The 12 films that contain scandium in the table below were calculated with PBEsol in VASP 6.6.1, and for each we give the surface energy and density of states near the Fermi level.

| crystal | crystal structure | film | surface energy (J/m²) | DOS within 0.2 eV of the Fermi level (states/eV per atom) |
|---|---|---|---|---|
| ScTaGa2As2(110) | F222 | 6.6 Å | 1.3 | 0.4 |
| Sc2Pt3Si2(010) | Pbam | 8.7 Å | 2.0 | 0.5 |
| ScAuSi(11-20) | P-6m2 | 8.4 Å | 1.7 | 0.6 |
| ScVB2(010) | P2_1/m | 9.2 Å | 2.9 | 0.7 |
| ScTe(10-10) | NiAs type | 7.0 Å | 0.7 | 0.7 |
| ScZnPd(100) | Cmcm | 4.3 Å | 1.6 | 0.8 |
| ScRu(110) | CsCl type | 11.2 Å | 2.0 | 0.8 |
| ScInCu(11-20) | P6_3/mmc | 9.0 Å | 1.5 | 0.9 |
| Mg3Sc(111) | Cu3Au type | 10.3 Å | 0.9 | 1.0 |
| ScAg(110) | CsCl type | 9.6 Å | 1.3 | 1.1 |
| ScZrCu2(110) | P4/mmm | 9.0 Å | 1.5 | 1.2 |
| Sc2Al(10-10) | P6_3/mmc | 4.2 Å | 1.6 | 1.4 |

The density of states near the Fermi level is highest for Sc2Al(10-10) (1.4 states/eV per atom) and lowest for ScTaGa2As2(110) (0.4 states/eV per atom). The surface energy and the density of states near the Fermi level do not appear to be related in any systematic way here.